Table lists 7 point defects in crystals that contain zirconium with maximum atomic spin moment and maximum gap near the Fermi level, calculated with PBE in SIESTA. Relaxation was done separately, with r2SCAN.

| crystal | crystal structure | defect | max. spin moment of an atom (μB) | max. gap near the Fermi level (eV) |
|---|---|---|---|---|
| ZrSn3S8 | R-3m | P-doped, cell of 24 atoms | 0.48 | 0.4 |
| Zr2HfTiO8 | I-42m | N-doped, cell of 24 atoms | 0.55 | 2.2 |
| Ba3Zr2O7 | I4/mmm | O vacancy (site 2 of 3), cell of 23 atoms | 0.02 | 2.5 |
| ZrTi3O8 | Pm | Ti interstitial, cell of 25 atoms | 1.12 | 2.8 |
| ZrHfGe2O8 | I-4 | Ge vacancy (site 2 of 2), cell of 23 atoms | 0.72 | 3.1 |
| ZrO2 | P4_2/nmc | Nb-doped, cell of 24 atoms | 0.75 | 3.3 |
| ZrHf3O8 | Amm2 | Nb-doped, cell of 24 atoms | 0.75 | 3.3 |

Where the maximum atomic spin moment is larger, the maximum gap near the Fermi level is mostly larger too. Counterexample: maximum atomic spin moment of the Ti interstitial in ZrTi3O8 is larger than that of Nb-doped ZrO2 (1.12 μB, 0.75 μB), yet the maximum gap near the Fermi level of the Ti interstitial in ZrTi3O8 is smaller (2.8 eV, 3.3 eV).